This table gives calculated maximum shift of a host atom, outward shift of the neighbours and defect formation energy of 7 point defects in crystals that contain gallium. The calculations were done with PBEsol in VASP.

| crystal | crystal structure | defect | max. shift of a host atom (Å) | mean outward shift of neighbours (Å) | defect formation energy (eV) |
|---|---|---|---|---|---|
| Al4GaInN6 | Cm | Al vacancy (site 4 of 4), cell of 35 atoms | 0.3 | 0.21 | 9.22 |
| AlGaPt10P2 | Pmmm | Al-on-Pt antisite (site 4 of 4), cell of 28 atoms | 0.2 | 0.16 | 0.07 |
| MgGa2GeN4 | Pmm2 | Mg-on-Ge antisite, cell of 32 atoms | 0.2 | 0.14 | 1.77 |
| BaGaCuP2 | I-4m2 | Cu vacancy, cell of 24 atoms | 0.1 | 0.04 | 0.56 |
| Al2Ga4As3P3 | Pm | Al-on-Ga antisite (next to 2 As and 2 P), cell of 24 atoms | 0.0 | 0.00 | -0.29 |
| Al3Ga2BN6 | P31m | Al-on-Ga antisite, cell of 36 atoms | 0.1 | -0.05 | -1.66 |
| AlGaIn2As4 | R3m | As vacancy (next to 3 Al and 1 Ga), cell of 31 atoms | 0.7 | -0.11 | 3.46 |

The maximum shift of a host atom ranges from 0.0 Å for the Al-on-Ga antisite in Al2Ga4As3P3 to 0.7 Å for the As vacancy in AlGaIn2As4. In general, the defect formation energy increases with the maximum shift of a host atom, though not in every case. The Al-on-Pt antisite in AlGaPt10P2 and the Cu vacancy in BaGaCuP2 go against this. The Al-on-Pt antisite in AlGaPt10P2 has the larger maximum shift of a host atom (0.2 Å against 0.1 Å), yet its defect formation energy, 0.07 eV, is lower than that of the Cu vacancy in BaGaCuP2, 0.56 eV.